The table below covers 8 crystals that contain iodine and gives the density and volume per atom of each. vdW-DF-cx calculations in SIESTA 5.4.2 supply every value.

| crystal | structure | density (g/cm³) | volume per atom (Å³) |
|---|---|---|---|
| BiI2 | I4/mmm | 7.7 | 33.144 |
| VAlAs2I2 | Cm | 4.9 | 27.019 |
| Rb2TeI6 | Fm-3m | 4.5 | 43.110 |
| La2TeI2 | R-3m | 5.8 | 37.513 |
| VGaAs2I2 | Cm | 5.5 | 26.438 |
| RbGeI3 | R3m | 4.4 | 40.992 |
| Cd4IN6Cl | C2 | 6.7 | 14.464 |
| BaPbPI | Pmm2 | 4.5 | 46.455 |

The table's highest density belongs to BiI2 (7.7 g/cm³), its lowest to RbGeI3 (4.4 g/cm³). A larger volume per atom generally goes with a lower density in this table. BiI2 breaks the pattern relative to VGaAs2I2. Its volume per atom is larger (33.144 Å³ against 26.438 Å³), while its density is higher (7.7 g/cm³ against 5.5 g/cm³). Heavier atoms explain why BiI2 outweighs VGaAs2I2 in density even with a larger volume per atom: the mean atomic mass is 154.3 u for BiI2 and 87.4 u for VGaAs2I2.